**Screening results: minimum direct gap, effective electron mass and volume per atom for crystals of three elements**

Using VASP with optB86b-vdW+U, we computed the minimum direct gap, effective electron mass and volume per atom for a set of 7 crystals of three elements, listed in the table that follows. The mean atomic mass listed for each crystal is fixed by its formula and is not an outcome of the calculations.

\begin{tabular}{lrrrrr}
\hline
crystal & structure & minimum direct gap (eV) & mean atomic mass (u) & electron mass (mₑ) & volume per atom (Å³) \\
\hline
MgZnO2 & P-3m1 & 3.2 & 30.4 & 0.3 & 9.169 \\
SiGe6O8 & F-43m & 2.5 & 39.5 & 0.6 & 16.159 \\
SiSn6O8 & F-43m & 1.7 & 57.9 & 0.5 & 18.382 \\
SiPb6O8 & F-43m & 2.3 & 93.3 & 0.4 & 19.798 \\
Zn2SeS & R3m & 1.9 & 60.4 & 0.2 & 20.546 \\
Mg2SeS & R3m & 2.7 & 39.9 & 0.2 & 24.503 \\
Cd2SeS & R3m & 0.6 & 84.0 & 0.1 & 27.212 \\
\hline
\end{tabular}

The minimum direct gap spans from 0.6 eV for Cd2SeS up to 3.2 eV for MgZnO2. Crystals with a higher mean atomic mass mostly have a smaller minimum direct gap, though the trend is not strict. Compare SiPb6O8 with SiSn6O8: the mean atomic mass is higher for SiPb6O8 (93.3 u against 57.9 u), while the minimum direct gap is larger (2.3 eV against 1.7 eV). Replacing one element by heavier members of its group gives SiGe6O8 2.5 eV, SiSn6O8 1.7 eV, SiPb6O8 2.3 eV, with the minimum direct gap moving up and down rather than one way.